Listed are 7 crystals that contain magnesium and their elastic constant C33, mean nearest-neighbour distance, elastic constant C13 and elastic constant C44. The calculations used LDA and were carried out in SIESTA 5.4.2.

```json
[
  {"crystal": "MgCd2F6", "structure": "P-3m1", "C33 (GPa)": 169.18, "mean nearest-neighbour distance (Å)": 2.1824, "C13 (GPa)": 108.75, "C44 (GPa)": 58.0},
  {"crystal": "MgAgP", "structure": "P-62m", "C33 (GPa)": 150.91, "mean nearest-neighbour distance (Å)": 2.5942, "C13 (GPa)": 58.33, "C44 (GPa)": 17.4},
  {"crystal": "MgAuP", "structure": "P-62m", "C33 (GPa)": 141.50, "mean nearest-neighbour distance (Å)": 2.5714, "C13 (GPa)": 78.50, "C44 (GPa)": 7.1},
  {"crystal": "MgCdS2", "structure": "I-42d", "C33 (GPa)": 84.95, "mean nearest-neighbour distance (Å)": 2.4426, "C13 (GPa)": 61.38, "C44 (GPa)": 27.4},
  {"crystal": "Na2MgZnAs2", "structure": "P-4m2", "C33 (GPa)": 79.26, "mean nearest-neighbour distance (Å)": 2.7160, "C13 (GPa)": 22.06, "C44 (GPa)": 20.7},
  {"crystal": "MgBr2", "structure": "CdI2 type", "C33 (GPa)": 30.75, "mean nearest-neighbour distance (Å)": 2.6569, "C13 (GPa)": 10.91, "C44 (GPa)": 8.2},
  {"crystal": "MgI2", "structure": "R-3m", "C33 (GPa)": 29.75, "mean nearest-neighbour distance (Å)": 2.8953, "C13 (GPa)": 9.62, "C44 (GPa)": 7.2}
]
```

Crystals with a higher elastic constant C13 tend to have a smaller mean nearest-neighbour distance. MgAuP and MgCdS2 go against this. Although MgAuP has the higher elastic constant C13 of the two (78.50 GPa and 61.38 GPa), its mean nearest-neighbour distance of 2.5714 Å is larger than the 2.4426 Å of MgCdS2. The mean nearest-neighbour distance is largest for MgI2, at 2.8953 Å, and smallest for MgCd2F6, at 2.1824 Å.